# The maximum atomic spin moment and band gap of crystals that contain chlorine

The table below lists the calculated maximum atomic spin moment and band gap of 6 crystals that contain chlorine, obtained with PBEsol in GPAW. The mean atomic mass in the table requires no calculation, since it follows from the formula.

| crystal | max. spin moment of an atom (μB) | mean atomic mass (u) | band gap (eV) |
|---|---|---|---|
| K2OsBr3Cl3 (Fmm2) | 1.297 | 68.3 | 0.0 |
| CsNiCl3 (P6_3/mmc) | 1.447 | 59.6 | 1.0 |
| CsMnCl3 (R3m) | 4.257 | 58.8 | 1.6 |
| FeNiSbCl (P3m1) | 2.465 | 67.9 | 0.0 |
| BaCuCl2F2 (R-3m) | 0.465 | 51.6 | 0.0 |
| MnH4BrClO2 (Cm) | 4.346 | 22.9 | 1.5 |

Broadly, crystals with a larger band gap also tend to have a larger maximum atomic spin moment. Not every crystal follows this pattern. Compare CsNiCl3 and FeNiSbCl, whose band gap values are 1.0 eV and 0.0 eV, respectively. Although the band gap of CsNiCl3 is larger, its maximum atomic spin moment (1.447 μB) is smaller than that of FeNiSbCl (2.465 μB).